Crystals of two elements, calculated density and volume per atom

The following table contains calculated values of the density and volume per atom for 13 crystals of two elements. The calculations were carried out in VASP 6.6.1 with PBE. It should be noted that the mean atomic mass is taken from the formula rather than from the calculations.

```
crystal  structure  density (g/cm³)  mean atomic mass (u)  volume per atom (Å³)
Pt2C3        P-3m1             13.1                    85                 10.83
HfB          P-3m1             11.1                    95                 14.12
OsGe3        Pm-3n             10.4                   102                 16.36
Bi3F        P4/mmm             10.2                   161                 26.24
GaCo     CsCl type              8.9                    64                 11.96
VMn      CsCl type              7.4                    53                 11.85
In6O        P4/mmm              6.8                   101                 24.67
AlGa2     fluorite              4.6                    55                 20.23
CsZn3       I4/mmm              4.3                    82                 32.13
Be2Se         Cmmm              4.0                    32                 13.59
NiSi2       P6/mmm              3.1                    38                 20.62
Si3Ge         Pmm2              3.1                    39                 21.16
B2C         P6/mmm              2.6                    11                  7.22
```

For most entries, a higher density is accompanied by a higher mean atomic mass. This does not hold for Pt2C3 and Bi3F. The density of Pt2C3 is higher (13.1 g/cm³ against 10.2 g/cm³), but its mean atomic mass is lower (85 u against 161 u). Despite its heavier atoms, Bi3F is less dense than Pt2C3. Each atom of Bi3F occupies more room (26.24 Å³ against 10.83 Å³), and because density equals mean atomic mass over volume per atom, this accounts for the difference. The density ranges from 2.6 g/cm³ for B2C to 13.1 g/cm³ for Pt2C3.